Using VASP and PBEsol, I worked out the degree of spin polarisation near the Fermi level, net spin moment per atom, band gap and volume per atom of 6 crystals that contain oxygen. The results are gathered in the table.

| crystal | degree of spin polarisation (%) | net moment per atom (μB) | band gap (eV) | volume per atom (Å³) |
|---|---|---|---|---|
| CeZnSbO (P4/nmm) | 96.4 | 0.246 | 0.0 | 19.611 |
| VPb2AsO6 (Pmm2) | 71.0 | 0.039 | 0.0 | 13.688 |
| Li4VO4 (I-4) | 99.6 | 0.111 | 0.0 | 12.363 |
| Sr2CoWO6 (Fm-3m) | 96.4 | 0.300 | 0.0 | 12.149 |
| MgCuO2 (Pmc2_1) | 90.6 | 0.250 | 0.0 | 11.605 |
| LiInCo2O4 (C2/m) | 99.8 | 0.750 | 0.0 | 9.773 |

- The volumes per atom range from 9.773 Å³ for LiInCo2O4 up to 19.611 Å³ for CeZnSbO.
- As a rule of thumb, the volume per atom and the net spin moment per atom pull in opposite directions here: where the volume per atom is larger, the net spin moment per atom tends to be smaller.
- CeZnSbO and VPb2AsO6 break the pattern. With 19.611 Å³, CeZnSbO has the larger volume per atom (against 13.688 Å³ for VPb2AsO6), while its net spin moment per atom of 0.246 μB is larger than the 0.039 μB of VPb2AsO6.